# Worked example: density and mean nearest-neighbour distance of crystals of three elements

Let us work through a set of 7 crystals of three elements. Their density and mean nearest-neighbour distance were calculated with UPET at the PET-MAD-S 1.6+D3(BJ) level and are listed below. Unlike the other columns, the mean atomic mass was not calculated with the method above but worked out from the formula.

```json
[
  {"crystal": "YNiSb", "structure": "half-Heusler", "density (g/cm³)": 7.19, "mean atomic mass (u)": 90, "mean nearest-neighbour distance (Å)": 2.72},
  {"crystal": "BaHfN2", "structure": "R3m", "density (g/cm³)": 7.37, "mean atomic mass (u)": 86, "mean nearest-neighbour distance (Å)": 2.13},
  {"crystal": "Sb4Se3S3", "structure": "Pmn2_1", "density (g/cm³)": 5.18, "mean atomic mass (u)": 82, "mean nearest-neighbour distance (Å)": 2.56},
  {"crystal": "Y5AlN6", "structure": "P-6m2", "density (g/cm³)": 4.80, "mean atomic mass (u)": 46, "mean nearest-neighbour distance (Å)": 2.20},
  {"crystal": "AlGa3P4", "structure": "P-43m", "density (g/cm³)": 3.73, "mean atomic mass (u)": 45, "mean nearest-neighbour distance (Å)": 2.35},
  {"crystal": "Si6GeC5", "structure": "P31m", "density (g/cm³)": 3.59, "mean atomic mass (u)": 25, "mean nearest-neighbour distance (Å)": 1.93},
  {"crystal": "LiHO", "structure": "P4/nmm", "density (g/cm³)": 1.61, "mean atomic mass (u)": 8, "mean nearest-neighbour distance (Å)": 1.28}
]
```

Of all the crystals listed, BaHfN2 has the highest density, 7.37 g/cm³, while LiHO has the lowest, 1.61 g/cm³. In most rows, the density is higher when the mean atomic mass is higher. This is a tendency rather than a strict rule. Compare YNiSb and BaHfN2. YNiSb has the higher mean atomic mass, 90 u against 86 u. But its density, 7.19 g/cm³, is lower than the 7.37 g/cm³ of BaHfN2.